# Calculated lattice parameter c, volume per atom, density and Fermi velocity of crystals of the WC type that contain copper

We calculated the lattice parameter c, volume per atom, density and Fermi velocity of 8 crystals of the WC type that contain copper with r2SCAN. The calculations were run in VASP. The results are in the table.

| crystal | c (Å) | volume per atom (Å³) | density (g/cm³) | mean Fermi velocity (×10⁵ m/s) |
|---|---|---|---|---|
| AlCu | 4.0388 | 13.2 | 5.7 | 8.53 |
| CoCu | 4.2572 | 11.3 | 9.0 | 5.43 |
| FeCu | 4.2884 | 11.8 | 8.4 | 4.70 |
| CuIr | 4.2963 | 13.2 | 16.0 | 3.08 |
| CuPt | 4.2995 | 13.7 | 15.7 | 8.09 |
| CuRu | 4.3268 | 12.9 | 10.6 | 3.77 |
| TiCu | 4.5133 | 14.2 | 6.5 | 2.93 |
| TaCu | 4.5919 | 15.3 | 13.3 | 5.11 |

Crystals with a larger volume per atom mostly have a larger lattice parameter c as well. This is a trend, not a strict rule. An exception is AlCu. Its volume per atom is larger than that of FeCu, at 13.2 Å³ against 11.8 Å³. Its lattice parameter c is smaller, though, at 4.0388 Å against 4.2884 Å. The largest lattice parameter c belongs to TaCu, with 4.5919 Å. The smallest lattice parameter c belongs to AlCu, with 4.0388 Å.